Calculations with GPAW 26.7.0 at the LDA level supply the density of states near the Fermi level, minimum optical phonon frequency, maximum zone-centre phonon frequency without LO shift and volume per atom of the 9 crystals that contain silver assembled in the table.

```
crystal              DOS within 0.2 eV of the Fermi level (states/eV per atom)  min. optical phonon at Γ (cm⁻¹)  max. phonon at Γ, no LO shift (cm⁻¹)  volume per atom (Å³)
Li2AgPd (Heusler)                                                         0.23                           124.54                                438.97                 13.09
NiAg (WC type)                                                            1.06                           102.38                                254.94                 13.11
LiAg (I4_1/amd)                                                           0.31                           120.35                                384.68                 14.81
NaAg2 (cubic Laves)                                                       0.26                            64.67                                239.89                 19.16
Ca2AgAu (Heusler)                                                         0.65                            58.31                                213.58                 22.27
CuAgSn (I4/mmm)                                                           0.31                            65.67                                188.91                 17.19
ZnAg3 (Cmmm)                                                              0.23                            39.00                                213.91                 15.38
HfAg3C (Pm-3m)                                                            0.93                           -30.84                                468.45                 15.32
Ag3Bi (Cu3Au type)                                                        0.29                            68.71                                132.25                 18.93
```

Li2AgPd has the smallest volume per atom in the table, 13.09 Å³, whereas that of Ca2AgAu, 22.27 Å³, is the largest. On the whole, the volume per atom and the maximum zone-centre phonon frequency without LO shift move in opposite directions: where the volume per atom is larger, the maximum zone-centre phonon frequency without LO shift is usually lower. A counterexample is provided by NaAg2, whose volume per atom is larger than that of CuAgSn (19.16 Å³ against 17.19 Å³) while its maximum zone-centre phonon frequency without LO shift is higher (239.89 cm⁻¹ against 188.91 cm⁻¹). A similar exception appears for Ca2AgAu and Ag3Bi. Here Ca2AgAu shows the larger volume per atom (22.27 Å³ versus 18.93 Å³), and yet the maximum zone-centre phonon frequency without LO shift of Ca2AgAu, 213.58 cm⁻¹, is higher than the 132.25 cm⁻¹ obtained for Ag3Bi. The comparison of ZnAg3 and HfAg3C is instructive: their volumes per atom, 15.38 Å³ and 15.32 Å³, nearly coincide, yet their maximum zone-centre phonon frequencies without LO shift of 213.91 cm⁻¹ and 468.45 cm⁻¹ are clearly apart. Imaginary phonon frequencies appear in the table with a negative sign. Wherever they occur, the structure in its present form is not stable.